Results for crystals that contain copper: maximum zone-centre phonon frequency without LO shift and density

The maximum zone-centre phonon frequency without LO shift and density of 18 crystals that contain copper are listed below. They were computed with UPET 0.3.1, using PET-MAD-S 1.6. The mean atomic mass in the table was not calculated. It is taken from the formula.

```
crystal              max. phonon at Γ, no LO shift (cm⁻¹)  mean atomic mass (u)  density (g/cm³)
TaCu (P4/nmm)                                      207.06                   122           13.523
Cu2AgSn (P3m1)                                     174.72                    88            9.294
AlCuAg2 (I-4m2)                                    229.07                    77            8.430
Nb2CuAuSi4 (P-4m2)                                 357.67                    70            7.816
AlInCu (Fmmm)                                      247.20                    68            6.720
Mg2Cu5 (I4/mmm)                                    278.07                    52            6.422
BeCu2 (cubic Laves)                                438.44                    45            6.411
Cu2SnO3 (Imm2)                                     616.50                    49            6.354
NaCuHgTe2 (P-4m2)                                  222.69                   108            6.326
Al2CuAg (P-6m2)                                    286.77                    56            6.245
Cu3AsP (Cmme)                                      368.70                    59            6.081
CuAgHgI4 (P222)                                    140.11                   126            5.820
GaCuSi (P4/nmm)                                    316.65                    54            5.731
CsCuSnN2 (P-4m2)                                   415.50                    69            5.722
Cu2GeSe3 (Imm2)                                    262.22                    73            5.589
CdCuPF (P-6m2)                                     332.61                    56            5.386
CuAgCl2 (P4/mmm)                                   229.88                    61            5.263
Cu2NCl (C2)                                        583.98                    44            5.141
```

The table shows an inverse link. A higher maximum zone-centre phonon frequency without LO shift mostly comes with a lower mean atomic mass. Compare CsCuSnN2 with Mg2Cu5. The maximum zone-centre phonon frequency without LO shift is higher for CsCuSnN2 (415.50 cm⁻¹) than for Mg2Cu5 (278.07 cm⁻¹). Still, the mean atomic mass of CsCuSnN2 is higher, at 69 u against 52 u. The maximum zone-centre phonon frequency without LO shift of Cu2SnO3 is 616.50 cm⁻¹, the highest in the table. The maximum zone-centre phonon frequency without LO shift of CuAgHgI4 is 140.11 cm⁻¹, the lowest.